Calculated density and shear modulus of crystals that contain sulfur

Runs with PBE in GPAW give the density and shear modulus of 14 crystals that contain sulfur shown below. The atomic mass column needs no calculation. Each value derives from the formula.

| crystal | density (g/cm³) | mean atomic mass (u) | shear modulus (GPa) |
|---|---|---|---|
| Cu3AuSO (R3m) | 6.8 | 72.6 | 3 |
| KNa2PS4 (I-42m) | 2.0 | 30.5 | 9 |
| Na2Li2SeS (R3m) | 2.2 | 28.5 | 12 |
| CdHgSeS (Pmm2) | 6.2 | 106.0 | 15 |
| Si2SeS3 (C2) | 2.6 | 38.6 | 17 |
| AlAgSeS (I2_12_12_1) | 4.4 | 61.5 | 19 |
| GeSnTeS (Cm) | 5.4 | 87.8 | 20 |
| ZnCdSeS (R3m) | 4.9 | 72.2 | 22 |
| MgZnSeS (R3m) | 3.6 | 50.2 | 22 |
| Ca4CSI2 (C2/m) | 3.5 | 57.3 | 24 |
| GaInS3 (R32) | 4.5 | 56.1 | 26 |
| Pb4SeS3 (Pm-3m) | 7.5 | 125.5 | 29 |
| ZnS (P6_3mc) | 4.0 | 48.7 | 33 |
| LiBS2 (I-42d) | 2.3 | 20.5 | 39 |

Sorted by mean atomic mass, the crystals show no clear pattern in shear modulus. The mean atomic mass hardly separates Cu3AuSO (72.6 u) from ZnCdSeS (72.2 u), yet the shear modulus does: 3 GPa for the first, 22 GPa for the second. The highest shear modulus belongs to LiBS2 (39 GPa), the lowest to Cu3AuSO (3 GPa). Calculations with PBE usually overestimate volumes slightly. The densities are then slightly too low.